## Crystals that contain nitrogen: mean nearest-neighbour distance and band gap

For 9 crystals that contain nitrogen, the mean nearest-neighbour distance and band gap were calculated with the unnamed code at the r2SCAN+D3(BJ) level and are given in the table. The mean atomic mass is not a result of the calculations. It follows directly from the chemical formula.

```
crystal	mean nearest-neighbour distance (Å)	mean atomic mass (u)	band gap (eV)
Sc3AlN4 (Pm)	2.0270	27.23	1.3
H4C9N2O (C2/m)	1.2011	9.76	1.7
PtH12C12N2Cl4 (P-1)	1.2946	16.81	1.1
Ti3GaN2 (P6_3/mmc)	2.1837	40.22	0.0
Ge2N2O (Cmc2_1)	1.7817	37.85	3.5
PNF2 (Cmc2_1)	1.5453	20.74	6.6
In2PN (P-6m2)	2.2796	68.66	0.0
Al2PN (R3m)	2.0200	24.74	0.0
MgMoN2 (P6_3/mmc)	2.1183	37.07	0.9
```

The mean nearest-neighbour distance and the mean atomic mass tend to increase together: crystals with a larger mean nearest-neighbour distance mostly have a higher mean atomic mass. This does not hold for Sc3AlN4 and Ge2N2O: Sc3AlN4 has the larger mean nearest-neighbour distance of the two, 2.0270 Å compared with 1.7817 Å, while its mean atomic mass of 27.23 u is lower than the 37.85 u of Ge2N2O. The largest mean nearest-neighbour distance in the table is that of In2PN, 2.2796 Å, and the smallest is that of H4C9N2O, 1.2011 Å.